## Table of elastic constant C44, volume per atom, Young's modulus and Poisson's ratio for crystals of three elements

The table covers 18 crystals of three elements. For each one it lists the elastic constant C44, volume per atom, Young's modulus and Poisson's ratio, as calculated in UPET with PET-OMat-S.

```
crystal,structure,C44 (GPa),volume per atom (Å³),Young's modulus (GPa),Poisson's ratio
CoPdGe,P4/nmm,43,13.857,128,0.364
MgHfSe3,R-3,24,24.315,66,0.315
Ba3SrSi8,R32,25,25.333,66,0.286
Sc3GaN4,P4/mmm,146,11.191,328,0.213
Hf6AlSn,Pm-3,36,21.232,121,0.309
K4SeS,R-3m,9,36.769,21,0.307
Fe2Pd3Pt3,P-4m2,102,14.778,190,0.317
Pb5SeS4,R-3m,40,27.629,65,0.273
AuPtSn2,P-3m1,25,22.187,59,0.391
ZrFe2Ge2,I4/mmm,67,14.973,137,0.351
V3Al3N8,P-6,38,12.611,123,0.373
Si14GeSn,P-42m,67,21.386,136,0.219
CoNiB2,I-4m2,130,7.928,310,0.311
ZnNi2Ge,Heusler,65,12.263,93,0.393
KOs2S6,Fd-3m,28,24.684,69,0.283
Mn4Ga5Ni,P4/mmm,81,13.206,153,0.254
Zr2AsN,P4/mmm,58,16.613,220,0.275
TiNb3Co8,P-4m2,124,12.543,276,0.270
```

The elastic constant C44 runs from 9 GPa for K4SeS up to 146 GPa for Sc3GaN4. A higher Young's modulus usually goes with a higher elastic constant C44 in this table. This is a tendency, and it has exceptions.

A counterexample is KOs2S6, which has a higher Young's modulus than Pb5SeS4 (69 GPa against 65 GPa) and still an elastic constant C44 that is lower (28 GPa against 40 GPa). Another pair that goes against the trend is Zr2AsN and ZrFe2Ge2. The Young's modulus of Zr2AsN is higher, 220 GPa versus 137 GPa, but its elastic constant C44 of 58 GPa is lower than the 67 GPa of ZrFe2Ge2. The 3 crystals that contain cobalt have a mean elastic constant C44 of 99 GPa. For the others the mean is 54 GPa.